For 8 crystals that contain silver we calculated the Fermi velocities with r2SCAN, using VASP, and collected the results in the table below. All crystal structures were first relaxed with PBE, and the calculations were then done on those structures. The mean atomic mass is included for reference. It follows from the formula and involves no calculation of the crystal.

\begin{tabular}{lrrr}
\hline
crystal & structure & mean atomic mass (u) & mean Fermi velocity (×10⁵ m/s) \\
\hline
AlAg & Pmmn & 67 & 9.81 \\
NiAg & R-3m & 83 & 3.41 \\
AgAs2 & I4/mmm & 86 & 10.20 \\
Zn2CuAg & P4/mmm & 76 & 12.50 \\
NiCu2Ag & P2/m & 73 & 5.08 \\
CuAgPtSn & F-43m & 121 & 10.36 \\
NiAg2Pd & Pmmm & 95 & 3.98 \\
AlCoAg & R3m & 65 & 6.58 \\
\hline
\end{tabular}

Knowing the mean atomic mass of a crystal in this table tells you little about its Fermi velocity.